### Overview of the calculated density and volume per atom of crystals of space group Pmmm

The density and volume per atom reported here for 14 crystals of space group Pmmm are calculated values. They were obtained with MACE, using MACE-MPA-0. Unlike the other columns, the mean atomic mass is not obtained from the calculations but from the formula of each crystal.

```
crystal,density (g/cm³),volume per atom (Å³),mean atomic mass (u)
Ta3Mo5,12.8,16.565,127.82
InBi3N4,10.3,16.056,99.72
FeCoPd2,9.9,13.771,81.90
Ce4Cu2AuPd,9.6,21.536,123.87
Hf2TaNbSi4,9.2,16.687,92.90
Fe2CoPd,9.0,12.850,69.26
CoCu3,8.9,11.695,62.39
VFeCo2N,7.6,10.468,47.73
Cd2Pb2Te3Se,7.4,30.962,137.62
GeSn3O8,6.5,11.875,46.40
ScZrGa2,6.1,18.821,68.91
ZrHfSiSnSe8,5.6,25.787,87.36
YCd4SbS3O,5.4,23.806,77.25
ZrVSi2,5.3,15.448,49.58
```

In general, a higher mean atomic mass is accompanied by a larger volume per atom. An exception to this trend is Ta3Mo5: its mean atomic mass is higher than that of ZrHfSiSnSe8 (127.82 u vs 87.36 u), yet its volume per atom is smaller (16.565 Å³ vs 25.787 Å³). Whether every one of these crystals can be synthesised cannot be determined from such calculations, and some are known only as hypothetical structures.